This table gives calculated values of the lattice parameter a, lattice parameter b and density for 6 crystals of space group Pnma that contain bromine. All values come from PET-OMat-S calculations run in UPET.

```
crystal    a (Å)   b (Å)  density (g/cm³)
CsGeBr3  10.0458  4.3385            4.059
SrBr2    11.5565  4.8014            3.764
BiBrO     7.4924  3.9569            7.283
PbHBrO    7.5012  4.1460            6.299
BaBr2     8.3952  5.0820            4.585
CsSnBr3  10.0670  4.5997            4.133
```

In most cases, the crystals whose lattice parameter a is larger are those whose density is lower. One exception is CsSnBr3, whose lattice parameter a of 10.0670 Å is larger than the 10.0458 Å of CsGeBr3, whilst its density, 4.133 g/cm³, is higher than 4.059 g/cm³.